# The minimum optical phonon frequency, effective hole mass and maximum zone-centre phonon frequency without LO shift of crystals that contain tellurium

The table lists the minimum optical phonon frequency, effective hole mass and maximum zone-centre phonon frequency without LO shift of 6 crystals that contain tellurium, calculated with PBE+D3(BJ) in SIESTA 5.4.2.

| crystal | min. optical phonon at Γ (cm⁻¹) | hole mass (mₑ) | max. phonon at Γ, no LO shift (cm⁻¹) |
|---|---|---|---|
| BaLiTeF (P4/nmm) | 74.7 | 0.65 | 396.3 |
| MgZn3Te2S2 (P3m1) | 27.4 | 0.27 | 353.8 |
| Na2Cd3Te4 (P-43m) | 25.6 | 0.28 | 231.1 |
| Mg3Ag2Te4 (P-43m) | 24.8 | 0.24 | 271.0 |
| BaAuTeF (P4/nmm) | −26.9 | 0.43 | 233.3 |
| Na2Te3 (Cmce) | −35.5 | 0.41 | 173.2 |

The minimum optical phonon frequency is highest for BaLiTeF, with 74.7 cm⁻¹, and lowest for Na2Te3, with −35.5 cm⁻¹. A higher minimum optical phonon frequency tends to go with a higher maximum zone-centre phonon frequency without LO shift, although not in every case. One departure from the trend concerns Na2Cd3Te4 and Mg3Ag2Te4. The minimum optical phonon frequency is 25.6 cm⁻¹ for Na2Cd3Te4 and 24.8 cm⁻¹ for Mg3Ag2Te4, while the maximum zone-centre phonon frequency without LO shift is 231.1 cm⁻¹ and 271.0 cm⁻¹ respectively, so the maximum zone-centre phonon frequency without LO shift of Na2Cd3Te4 is lower.

Imaginary phonon frequencies are listed as negative values in the table. Their presence shows that the structure is not stable in this form. These calculations do not show whether every crystal listed can actually be made. Some are known only on paper.